The table below collects the density of states near the Fermi level and degree of spin polarisation near the Fermi level for 6 elemental crystals, computed with PBEsol in FLEUR MaX-R8.1. One thing to keep in mind is that the structures were relaxed beforehand with a different method, LDA.

| crystal | DOS within 0.2 eV of the Fermi level (states/eV per atom) | degree of spin polarisation (%) |
|---|---|---|
| Sm (hcp) | 7.72 | 84.8 |
| Ni (Fd-3m) | 1.99 | 60.7 |
| Gd (hcp) | 1.74 | 20.7 |
| Ni (fcc) | 1.57 | 78.5 |
| Co (Fd-3m) | 1.22 | 64.3 |
| Co (fcc) | 1.10 | 71.9 |

Sorting these crystals by degree of spin polarisation near the Fermi level tells us nothing clear about their density of states near the Fermi level. Of all the crystals here, Sm gives the highest degree of spin polarisation near the Fermi level, 84.8 %, and Gd the lowest degree of spin polarisation near the Fermi level, 20.7 %.